Calculated formation energies of crystals of space group P-6m2 that contain tin

The table lists formation energies for 15 crystals of space group P-6m2 that contain tin, calculated with PBEsol in GPAW 26.7.0. The mean atomic mass follows directly from the formula of each crystal and is not a result of the calculations.

| crystal | mean atomic mass (u) | formation energy (eV/atom) |
|---|---|---|
| InAgSn2 | 115 | 0.045 |
| Al3Cu12Sn | 60 | −0.144 |
| NiCu2Sn | 76 | 0.296 |
| Cu2AuSn | 111 | 0.071 |
| InCu9Sn2 | 77 | 0.266 |
| Au2PdSn | 155 | −0.003 |
| GeSnPb2 | 151 | 0.244 |
| Mn3Fe3Sn2 | 71 | 0.061 |
| Nb2GeSn | 94 | 1.042 |
| Ta2SnPbS4 | 102 | −0.950 |
| Ru4GeSn | 99 | 0.190 |
| Au2SnBi | 180 | −0.131 |
| V3Mn3SnPb | 80 | 0.116 |
| AlCu12Sn3 | 72 | −0.061 |
| Ni2SnBi | 111 | −0.189 |

Sorting the entries by mean atomic mass does not bring the formation energy into any clear order. Averaged over the 3 crystals that contain germanium, the formation energy is 0.492 eV/atom. Over the others it is −0.052 eV/atom. Ta2SnPbS4 has the lowest formation energy in the table, at −0.950 eV/atom. The highest formation energy, 1.042 eV/atom, is found for Nb2GeSn.